This table collects substitution energy, change in volume per atom and distance to the site's neighbours for 8 point defects in crystals that contain lead, all obtained from SevenNet-0 calculations in SevenNet.

| crystal | crystal structure | defect | substitution energy (eV) | change in volume (%) | mean distance to neighbours (Å) |
|---|---|---|---|---|---|
| GePb | zinc blende | As-doped, cell of 32 atoms | -0.5 | 0.5 | 2.812 |
| Ta2Pb2O7 | Fd-3m | F-doped, cell of 44 atoms | -1.4 | 0.6 | 2.437 |
| CdPbSeS | R3m | In-doped, cell of 28 atoms | -0.1 | 0.1 | 2.777 |
| SnPb4Se5 | R-3m | As-doped, cell of 40 atoms | 1.2 | -0.3 | 3.043 |
| BaTi2PbO6 | I4mm | N-doped, cell of 30 atoms | 4.4 | 0.4 | 1.754 |
| BaZr2PbO6 | Pmm2 | Sr-doped, cell of 40 atoms | 0.2 | -0.5 | 2.981 |
| Ca6Pb2SeN | Fm-3m | P-doped, cell of 40 atoms | 1.1 | -0.1 | 2.749 |
| PbTe | rock salt | In-doped, cell of 32 atoms | 0.3 | -0.7 | 3.242 |

The distance to the site's neighbours is largest for In-doped PbTe, at 3.242 Å, and smallest for N-doped BaTi2PbO6, at 1.754 Å. The change in volume per atom and the distance to the site's neighbours tend to move in opposite directions. Where the change in volume per atom is larger, the distance to the site's neighbours is mostly smaller. As-doped GePb departs from the tendency relative to P-doped Ca6Pb2SeN: a larger change in volume per atom (0.5 % against -0.1 %) with a larger distance to the site's neighbours (2.812 Å against 2.749 Å). Mean distance to the site's neighbours: 2.391 Å for the 3 crystals that contain oxygen, 2.925 Å for the rest.